## Calculated density, mean nearest-neighbour distance and Debye temperature for crystals of space group R3 that contain oxygen

I calculated the density, mean nearest-neighbour distance and Debye temperature of 9 crystals of space group R3 that contain oxygen with SevenNet-l3i5 in SevenNet, and the results are in the table below.

| crystal | density (g/cm³) | mean nearest-neighbour distance (Å) | elastic Debye temperature (K) |
|---|---|---|---|
| ScAlO3 | 3.7 | 1.9551 | 735.0 |
| AlFe3O6 | 4.8 | 1.9476 | 655.7 |
| YScAl2O6 | 4.3 | 1.9880 | 652.5 |
| CaSc2ZrO6 | 4.1 | 2.0997 | 571.2 |
| Y2ScAlO6 | 4.6 | 2.0326 | 544.3 |
| Zr3HfZn4O12 | 6.2 | 2.0217 | 456.9 |
| TiMn2SnO6 | 5.2 | 2.0169 | 447.1 |
| ScRuBi2O6 | 8.2 | 2.1402 | 306.9 |
| NaAgBi2O6 | 7.1 | 2.1965 | 202.2 |

- Of all the crystals here, ScAlO3 has the highest Debye temperature (735.0 K), while NaAgBi2O6 has the lowest (202.2 K).
- Crystals with a higher Debye temperature mostly have a lower density.
- This does not hold for AlFe3O6 and CaSc2ZrO6. Although AlFe3O6 has a higher Debye temperature, 655.7 K against 571.2 K, its density of 4.8 g/cm³ is higher than the 4.1 g/cm³ of CaSc2ZrO6.
- For the 4 crystals that contain aluminium, the average Debye temperature is 646.9 K. For all the others it is 396.9 K.